Computed minimum direct gap and mean nearest-neighbour distance across films that contain arsenic

For 10 films that contain arsenic, the minimum direct gap and mean nearest-neighbour distance were calculated with PBE, using GPAW 26.7.0, and the results are collected in the table.

```json
[
  {"crystal": "Ga2AsP(100)", "crystal structure": "Pmn2_1", "film": "3.9 Å", "minimum direct gap (eV)": 1.865, "mean nearest-neighbour distance (Å)": 2.368},
  {"crystal": "Al4As3F3(010)", "crystal structure": "Cm", "film": "7.9 Å", "minimum direct gap (eV)": 1.864, "mean nearest-neighbour distance (Å)": 2.065},
  {"crystal": "HgAs2O6(11-20)", "crystal structure": "P-31m", "film": "9.9 Å", "minimum direct gap (eV)": 1.774, "mean nearest-neighbour distance (Å)": 1.863},
  {"crystal": "AlGaInAs3(100)", "crystal structure": "Imm2", "film": "4.2 Å", "minimum direct gap (eV)": 1.430, "mean nearest-neighbour distance (Å)": 2.468},
  {"crystal": "GaCuAsCl(010)", "crystal structure": "Cc", "film": "7.9 Å", "minimum direct gap (eV)": 1.213, "mean nearest-neighbour distance (Å)": 2.311},
  {"crystal": "GaAlAs2(100)", "crystal structure": "C2", "film": "20.3 Å", "minimum direct gap (eV)": 1.009, "mean nearest-neighbour distance (Å)": 2.478},
  {"crystal": "ZnAs(010)", "crystal structure": "Pbca", "film": "11.0 Å", "minimum direct gap (eV)": 0.994, "mean nearest-neighbour distance (Å)": 2.475},
  {"crystal": "GaInAs2(010)", "crystal structure": "Cm", "film": "8.4 Å", "minimum direct gap (eV)": 0.938, "mean nearest-neighbour distance (Å)": 2.531},
  {"crystal": "Ga2InAs3(100)", "crystal structure": "I-4m2", "film": "6.2 Å", "minimum direct gap (eV)": 0.803, "mean nearest-neighbour distance (Å)": 2.535},
  {"crystal": "Al2Ga3As5(100)", "crystal structure": "Imm2", "film": "6.1 Å", "minimum direct gap (eV)": 0.634, "mean nearest-neighbour distance (Å)": 2.478}
]
```

As a rule, where the minimum direct gap is larger, the mean nearest-neighbour distance is smaller. The tendency does not hold for Ga2AsP(100) compared with HgAs2O6(11-20). With 1.865 eV its minimum direct gap is larger than the 1.774 eV of HgAs2O6(11-20), while its mean nearest-neighbour distance of 2.368 Å is larger than 1.863 Å. The 7 crystals that contain gallium have a mean minimum direct gap of 1.127 eV, the others one of 1.544 eV.